Minimum direct gap, mean nearest-neighbour distance and density in crystals that contain sulfur from calculations

I calculated the minimum direct gap, mean nearest-neighbour distance and density of 12 crystals that contain sulfur with PBEsol+D3. The program used was GPAW 26.7.0. The results are collected in the table. The mean atomic mass follows from the formula alone. No calculation was needed for it.

| crystal | structure | mean atomic mass (u) | minimum direct gap (eV) | mean nearest-neighbour distance (Å) | density (g/cm³) |
|---|---|---|---|---|---|
| Bi2S3 | R-3m | 103 | 0.3 | 2.7607 | 6.970 |
| GaS | R-3m | 51 | 1.4 | 2.3400 | 4.018 |
| GaInS2 | P-6m2 | 62 | 1.0 | 2.4243 | 4.482 |
| Cd2SeS | P-6m2 | 84 | 0.2 | 2.7343 | 6.709 |
| GaInS2 | R3m | 62 | 0.9 | 2.4240 | 4.542 |
| Al2HgS4 | spinel | 55 | 1.5 | 2.4198 | 4.784 |
| SnSeS | P3m1 | 77 | 1.2 | 2.6229 | 5.489 |
| CaSO4 | F-43m | 23 | 5.2 | 1.5984 | 1.494 |
| ZnAl2S4 | spinel | 35 | 2.4 | 2.3227 | 3.381 |
| ZnS | zinc blende | 49 | 2.2 | 2.2985 | 4.327 |
| InBiS3 | R3c | 84 | 1.5 | 2.5799 | 5.857 |
| ZnS | wurtzite | 49 | 2.3 | 2.2978 | 4.327 |

Most crystals with a larger minimum direct gap show a smaller mean nearest-neighbour distance. This does not have to hold for every pair. Comparing SnSeS and GaInS2 (R3m) shows an exception. The minimum direct gap is larger for SnSeS (1.2 eV) than for GaInS2 (R3m) (0.9 eV). The mean nearest-neighbour distance, however, is larger for SnSeS (2.6229 Å) than for GaInS2 (R3m) (2.4240 Å). The table spans values of the minimum direct gap from 0.2 eV to 5.2 eV. The top value is found for CaSO4. The bottom value is found for Cd2SeS.